Using PET-OMAD-S in UPET 0.3.1, the volume per atom, maximum zone-centre phonon frequency without LO shift and minimum optical phonon frequency were calculated for 9 crystals of space group Pmm2 that contain germanium, and these values make up the table below.

```
crystal      volume per atom (Å³)  max. phonon at Γ, no LO shift (cm⁻¹)  min. optical phonon at Γ (cm⁻¹)
Si2GeC                       15.4                                   634                           161.77
Si7Ge                        20.3                                   498                           100.04
Si2GeSn                      23.9                                   448                            69.67
TiTaSiGe                     15.6                                   422                            65.34
HfTi3Si2Ge2                  15.7                                   353                            56.05
ZrHfSiGe                     17.9                                   341                           -59.20
AlCu6Ge                      12.1                                   299                           105.12
Sc2GeTe2Se2                  25.5                                   233                           -82.21
Ge2SnPb                      30.0                                   225                            33.92
```

The two ends of the range of volume per atom are Ge2SnPb, with the largest volume per atom of 30.0 Å³, and AlCu6Ge, with the smallest volume per atom of 12.1 Å³. There is a tendency in the table for a higher minimum optical phonon frequency to go together with a smaller volume per atom, even if not every crystal fits it. Si7Ge does not follow this trend, however: its minimum optical phonon frequency is higher than that of TiTaSiGe (100.04 cm⁻¹ against 65.34 cm⁻¹), yet its volume per atom, 20.3 Å³, is larger than the 15.6 Å³ of TiTaSiGe. This is not the only exception, as the values for Si2GeSn and HfTi3Si2Ge2 show too: at 69.67 cm⁻¹, the minimum optical phonon frequency of Si2GeSn is higher than the 56.05 cm⁻¹ of HfTi3Si2Ge2, but the volume per atom of Si2GeSn, 23.9 Å³, is larger than the 15.7 Å³ of HfTi3Si2Ge2. Following the usual convention, imaginary phonon frequencies are listed in the table as negative values, and any such value shows that the structure is unstable in this form.